Here we look at 10 crystals that contain antimony. For each one the table gives minimum optical phonon frequency, elastic constant C13 and bulk modulus, calculated with PBE+D3(BJ) using VASP.

| crystal | structure | min. optical phonon at Γ (cm⁻¹) | C13 (GPa) | bulk modulus (GPa) |
|---|---|---|---|---|
| NbSbN2Cl2 | R3m | 84.44 | 29.4 | 44.7 |
| Al2SbAs | P-4m2 | 73.46 | 47.0 | 62.4 |
| SbAsTeSe2 | R3m | 52.49 | 28.6 | 44.3 |
| Sb2Te3 | R-3m | 52.19 | 28.7 | 40.9 |
| InSbI3Cl3 | P3 | 48.61 | 3.5 | 11.4 |
| SbAsI3Cl3 | P3 | 47.15 | 2.4 | 6.7 |
| Be2SbI | P3m1 | 43.74 | −0.1 | 28.1 |
| AlSb | wurtzite | 43.40 | 27.0 | 54.4 |
| SbI3 | P-31m | 37.10 | 4.5 | 11.5 |
| InBSbN | P-6m2 | −162.57 | 10.1 | 61.3 |

The highest elastic constant C13 in this set belongs to Al2SbAs, and the lowest elastic constant C13 belongs to Be2SbI. Their values are 47.0 GPa and −0.1 GPa. Compare the columns for elastic constant C13 and bulk modulus. Where the elastic constant C13 is higher, the bulk modulus is mostly higher too. Sb2Te3 and InBSbN go against this tendency. Sb2Te3 has the higher elastic constant C13 of the two (28.7 GPa and 10.1 GPa), but its bulk modulus of 40.9 GPa is lower than that of InBSbN, which is 61.3 GPa.

Some frequencies in the table are negative. By convention, these are imaginary frequencies, and they show that the structure is not stable in the form given here.